### Computed values of electron affinity, band gap and ionisation energy for films that contain gallium

Calculations with PBE in GPAW give the electron affinity, band gap and ionisation energy listed below for 8 films that contain gallium. All calculations use crystal structures that had previously been relaxed with PBEsol.

```
crystal	crystal structure	film	electron affinity (eV)	band gap (eV)	ionisation energy (eV)
GaAlN2(010)	Pmc2_1	16.3 Å	3.4	2.41	5.8
GaAs(110)	zinc blende	4.0 Å	3.5	1.61	5.1
GaInP2(100)	Pmn2_1	4.0 Å	3.7	2.02	5.7
GaInSbP(11-20)	P3m1	8.4 Å	3.9	0.97	4.8
AlGaInAs3(100)	Imm2	8.2 Å	3.9	0.99	4.9
GaN(10-10)	–	14 Å, Ga at the surface	4.0	1.75	5.7
Ga3Sb2As(100)	I-4m2	4.2 Å	4.0	0.78	4.8
Ga2SbAs(11-20)	R3m	10.4 Å	4.2	0.51	4.7
```

The largest band gap in the table belongs to GaAlN2(010), at 2.41 eV, and the smallest to Ga2SbAs(11-20), at 0.51 eV. The band gap broadly follows the ionisation energy: where the ionisation energy is higher, the band gap is mostly larger too. Among the crystals listed, 3 contain antimony. Their mean band gap is 0.75 eV, compared with 1.76 eV for the rest.